We calculated the defect formation energy and maximum shift of a host atom of 19 point defects in crystals that contain titanium with LDA in CP2K, and the table collects the results.

```
crystal     crystal structure                                                                         defect  defect formation energy (eV)  max. shift of a host atom (Å)
TiAl4Cu                 I-4m2                                               N interstitial, cell of 25 atoms                          -0.9                           0.23
CaTiSiO5                 C2/c                                            Ti-on-Si antisite, cell of 32 atoms                          -0.2                           0.18
Ti2Se3S                  P3m1                                               H interstitial, cell of 25 atoms                           0.4                           0.08
TiSnS4                   P3m1                                               S interstitial, cell of 25 atoms                           0.5                           1.09
TiS3                        –                               S vacancy (3-fold site), sheet, cell of 31 atoms                           0.7                           0.99
Ti2SeS3                  P3m1                                                   Se vacancy, cell of 23 atoms                           1.1                           0.77
TiSnSeS3                 P3m1                                                   Se vacancy, cell of 23 atoms                           1.1                           0.46
TiS2                CdI2 type      Ti interstitial, +3% biaxial strain in the (0001) plane, cell of 28 atoms                           1.2                           0.14
TiSiO4                  F-43m                                            Si-on-Ti antisite, cell of 24 atoms                           1.3                           0.15
TiMoTe4                 P-6m2  Mo-on-Ti antisite, +1.5% biaxial strain in the (0001) plane, cell of 24 atoms                           1.8                           0.02
TiSb2                  I4/mcm                                              Ti interstitial, cell of 25 atoms                           3.0                           0.64
ZrTi3Si8                 C222                              Si-on-Ti antisite (site 1 of 2), cell of 24 atoms                           4.1                           0.20
TiGe2SnO8                Cmmm                            O vacancy (next to 2 Ge and 1 Ti), cell of 23 atoms                           4.9                           0.14
TiMoTe2Se2              P-6m2                                                   Mo vacancy, cell of 23 atoms                           5.1                           0.04
TiSnSe2S2                P3m1                                                   Ti vacancy, cell of 23 atoms                           5.4                           1.16
ZrTiO4                 Pmc2_1                            O vacancy (next to 1 Ti and 2 Zr), cell of 23 atoms                           6.1                           0.63
TiO2                    Fd-3m                                                    O vacancy, cell of 23 atoms                           6.5                           0.16
ZrTiSe2S2               P-3m1                                                   Ti vacancy, cell of 23 atoms                           7.3                           0.11
CaTi2PbO6                P4mm                              Pb-on-Ti antisite (site 1 of 2), cell of 40 atoms                           8.6                           0.12
```

- The largest maximum shift of a host atom belongs to the Ti vacancy in TiSnSe2S2, at 1.16 Å. The smallest belongs to the Mo-on-Ti antisite in TiMoTe4, at 0.02 Å.
- The defect formation energy and the maximum shift of a host atom vary here without a clear connection.
- Averaged over the 4 crystals that contain tin, the maximum shift of a host atom is 0.71 Å. For the remaining crystals the mean is 0.30 Å.

The defects considered are neutral. Atoms removed or added are exchanged with the pure elements.